For 9 crystals that contain yttrium, the formation energy, density and mean nearest-neighbour distance were calculated with PBEsol, using VASP. The table collects the results. The mean atomic mass in the table follows from the formula alone and needs no calculation.

| crystal | structure | formation energy (eV/atom) | mean atomic mass (u) | density (g/cm³) | mean nearest-neighbour distance (Å) |
|---|---|---|---|---|---|
| YNi2Rh3 | Cmmm | −0.284 | 85.8 | 9.50 | 2.54 |
| Y3MgTl2 | P-3m1 | −0.393 | 116.6 | 7.47 | 3.15 |
| YGa2InN4 | P2/m | −0.463 | 49.9 | 7.26 | 2.16 |
| Y2Sc2BN5 | R3m | −1.185 | 34.9 | 5.16 | 2.21 |
| Y3GaN4 | Pm-3m | −1.309 | 49.1 | 6.04 | 2.38 |
| CaY2Te4 | P2/m | −1.472 | 104.0 | 5.19 | 3.04 |
| NaYPb2O6 | P4/mmm | −1.508 | 62.2 | 7.11 | 2.26 |
| YSc4N5 | Immm | −2.009 | 33.9 | 4.75 | 2.24 |
| YGaO3 | I4/mcm | −2.737 | 41.3 | 6.32 | 2.01 |

Of all entries, YNi2Rh3 shows the highest density and YSc4N5 the lowest density. In general, the density is higher where the mean atomic mass is higher, though not in every case. The tendency does not hold for CaY2Te4 and YGa2InN4. The mean atomic mass of CaY2Te4 is higher (104.0 u against 49.9 u), but its density is lower (5.19 g/cm³ against 7.26 g/cm³). CaY2Te4 is less dense than YGa2InN4 although its atoms are heavier. The reason is volume: each atom of CaY2Te4 takes up 33.269 Å³, against 11.406 Å³ for YGa2InN4. Density is mean atomic mass over volume per atom, so the extra room outweighs the extra mass. Among the 4 crystals that contain nitrogen, the mean density is 5.80 g/cm³. The other crystals give a mean of 7.12 g/cm³.